Films that contain silicon: ionisation energy, band gap and electron affinity

This entry collects the ionisation energy, band gap and electron affinity of 8 films that contain silicon. All values come from r2SCAN+rVV10 calculations run in VASP 6.6.1. Atomic positions and cells were taken from a prior relaxation with PBE.

| crystal | crystal structure | film | ionisation energy (eV) | band gap (eV) | electron affinity (eV) |
|---|---|---|---|---|---|
| SiO2(0001) | P3_221 | 5.5 Å | 8.682 | 3.90 | 4.784 |
| SiSn(0001) | P-6m2 | 21.1 Å, H-capped | 4.522 | 0.37 | 4.156 |
| Si3N4(0001) | – | 7 Å, N at the surface | 6.014 | 2.25 | 3.762 |
| Si3Pb2C5(100) | C2 | 15.0 Å | 4.170 | 1.05 | 3.118 |
| SiC(10-10) | P6_3mc | 10.7 Å, H-capped | 5.201 | 2.93 | 2.274 |
| SiGe3(10-10) | P6_3mc | 10.4 Å, H-capped | 4.600 | 0.99 | 3.613 |
| SnSiO4(100) | – | 9 Å, O at the surface | 7.800 | 2.37 | 5.432 |
| MgSiO3(0001) | R-3 | 9.1 Å | 5.491 | 4.70 | 0.796 |

There is a broad tendency for the ionisation energy to follow the band gap, so that a larger band gap mostly comes with a higher ionisation energy. Compare SiC(10-10) with Si3N4(0001). The former has the larger band gap, 2.93 eV against 2.25 eV, but its ionisation energy is lower, 5.201 eV against 6.014 eV.

Another departure from the trend appears with MgSiO3(0001) and SnSiO4(100). Although the band gap of MgSiO3(0001) is larger (4.70 eV compared with 2.37 eV for SnSiO4(100)), its ionisation energy (5.491 eV) is lower than that of SnSiO4(100) (7.800 eV). At 4.70 eV, the band gap of MgSiO3(0001) is the largest listed, whereas that of SiSn(0001), at 0.37 eV, is the smallest. Averaged over the 3 crystals that contain oxygen, the band gap is 3.66 eV, against 1.52 eV for the rest.